**Table of density of states near the Fermi level and volume per atom: crystals of space group Pm**

We calculated the density of states near the Fermi level and volume per atom of 17 crystals of space group Pm with PBE in CP2K 2026.2 and give the results in the table. Unlike the other columns, the mean atomic mass comes from the formula, not from the calculations.

```
crystal      DOS within 0.2 eV of the Fermi level (states/eV per atom)  volume per atom (Å³)  mean atomic mass (u)
V2NiPtSi4                                                          0.5                 14.30                 58.50
CoNi2IrGe4                                                         0.3                 14.36                 82.38
CoNi2PdGe4                                                         0.3                 14.44                 71.66
TiCoPt2Si4                                                         0.4                 14.66                 76.16
Ti3VSi3Ge                                                          0.6                 14.84                 43.93
CoNi2AgGe4                                                         0.4                 14.96                 71.84
ZrTi2NiSi4                                                         0.6                 15.01                 44.75
CoPd3Si2Ge2                                                        0.3                 15.13                 72.45
ZrCo2NiGe4                                                         0.6                 15.30                 69.79
TiPt3Si4                                                           0.6                 15.51                 93.18
Pd4Si3Ge                                                           0.3                 15.52                 72.82
NiPd2RuGe4                                                         0.4                 15.68                 82.89
AlCoAgAs                                                           0.6                 15.70                 67.18
ZrPt3Si3Ge                                                         0.5                 16.38                104.17
ZrTiSiGe                                                           0.3                 17.13                 59.95
ZrPt3Si2Ge2                                                        0.5                 17.41                109.74
AlGaSbN                                                            0.2                 18.93                 58.12
```

The mean atomic masses do not follow the volumes per atom in any clear way in these data. Taking only the 7 crystals that contain nickel, the mean volume per atom comes to 14.86 Å³, against 16.12 Å³ for the remaining ones.

These calculations say nothing about whether each crystal can be made, and some of them exist only on paper.